Change in volume per atom and distance to the site's neighbours of zinc-doped crystals: calculated values

For 9 zinc-doped crystals, the change in volume per atom and distance to the site's neighbours were calculated with PBEsol, using VASP, and are listed below.

```
crystal,crystal structure,defect,change in volume (%),mean distance to neighbours (Å)
AlIn2P3,I-4m2,"Zn-doped, cell of 30 atoms",-1.75,2.36
AlGaIn2Sb4,Amm2,"Zn-doped, cell of 32 atoms",-1.77,2.62
LiH2N,I-4,"Zn-doped, cell of 32 atoms",11.19,2.04
InP,I-4m2,"Zn-doped, +2% biaxial strain in the (001) plane, cell of 32 atoms",-1.31,2.40
InCu3O2,R-3m,"Zn-doped, cell of 24 atoms",-4.23,1.98
InAgSe2,I-42d,"Zn-doped, cell of 32 atoms",-1.93,2.45
Co4Si3Ge,R3,"Zn-doped, cell of 32 atoms",1.81,2.59
AlCuO2,R-3m,"Zn-doped, cell of 28 atoms",1.07,1.98
AlGa3In4N8,P3m1,"Zn-doped, cell of 48 atoms",-1.33,2.01
```

Within this table, knowing the distance to the site's neighbours of a crystal does not indicate its change in volume per atom. For the 6 crystals that contain indium, the mean change in volume per atom is -2.05 %. The remaining entries average 4.69 %.